Values of outward shift of the neighbours and maximum shift of a host atom in point defects in crystals that contain aluminium

The following table gives calculated outward shift of the neighbours and maximum shift of a host atom for 9 point defects in crystals that contain aluminium. The calculations used SevenNet-0 as implemented in SevenNet.

```
crystal,crystal structure,defect,mean outward shift of neighbours (Å),max. shift of a host atom (Å)
Al3In2As5,R3m,"As vacancy (site 1 of 5), cell of 29 atoms",-0.3,0.714
Al3Sb2P,Imm2,"Sb vacancy, cell of 29 atoms",-0.3,0.677
Al2In4Sb3P3,P3m1,"Sb vacancy (next to 3 Al and 1 In), cell of 35 atoms",-0.6,0.591
ScAlIn2O6,P-6m2,"Sc vacancy, cell of 39 atoms",0.1,0.253
Al3Ru2,I4/mmm,"Al vacancy (next to 9 Al and 5 Ru), cell of 24 atoms",0.0,0.214
ScAl2InO6,R3,"Al-on-Sc antisite, cell of 40 atoms",-0.1,0.186
Al4CuAu,I422,"Al-on-Cu antisite, cell of 24 atoms",0.1,0.172
Sc3AlO6,R3,"Sc-on-Al antisite, cell of 40 atoms",0.1,0.152
Al2GaInN4,Pm,"In-on-Ga antisite, cell of 32 atoms",0.1,0.147
```

In most pairs of crystals, the one whose outward shift of the neighbours is larger has the smaller maximum shift of a host atom. One departure from the trend concerns the Sc vacancy in ScAlIn2O6 and the Al-on-Sc antisite in ScAl2InO6. The outward shift of the neighbours is 0.1 Å for the Sc vacancy in ScAlIn2O6 and -0.1 Å for the Al-on-Sc antisite in ScAl2InO6, while the maximum shift of a host atom is 0.253 Å and 0.186 Å respectively, so the maximum shift of a host atom of the Sc vacancy in ScAlIn2O6 is larger. The maximum shift of a host atom ranges from 0.147 Å for the In-on-Ga antisite in Al2GaInN4 to 0.714 Å for the As vacancy in Al3In2As5. A mean maximum shift of a host atom of 0.197 Å applies to the 3 crystals that contain oxygen, while the rest average 0.419 Å.